## Calculated formation energy and lattice parameter a for crystals of the Cu3Au type that contain palladium

The formation energy and lattice parameter a in the following table were computed in SevenNet with SevenNet-0, for 8 crystals of the Cu3Au type that contain palladium.

| crystal | formation energy (eV/atom) | a (Å) |
|---|---|---|
| Co3Pd | 0.06 | 3.6447 |
| NiPd3 | 0.02 | 3.8615 |
| TiPd3 | -0.65 | 3.9314 |
| Pd3Pt | -0.02 | 3.9572 |
| MgPd3 | -0.49 | 3.9779 |
| ScPd3 | -0.89 | 4.0146 |
| LuPd3 | -0.94 | 4.0878 |
| LaPd3 | -0.79 | 4.2331 |

On the whole, the formation energy tends to be lower where the lattice parameter a is larger. Compare Pd3Pt and TiPd3: the lattice parameter a is larger for Pd3Pt (3.9572 Å, against 3.9314 Å), but the formation energy is higher (-0.02 eV/atom, against -0.65 eV/atom). Although Pd3Pt and MgPd3 are close in lattice parameter a (3.9572 Å against 3.9779 Å), their formation energies are well apart, at -0.02 eV/atom and -0.49 eV/atom.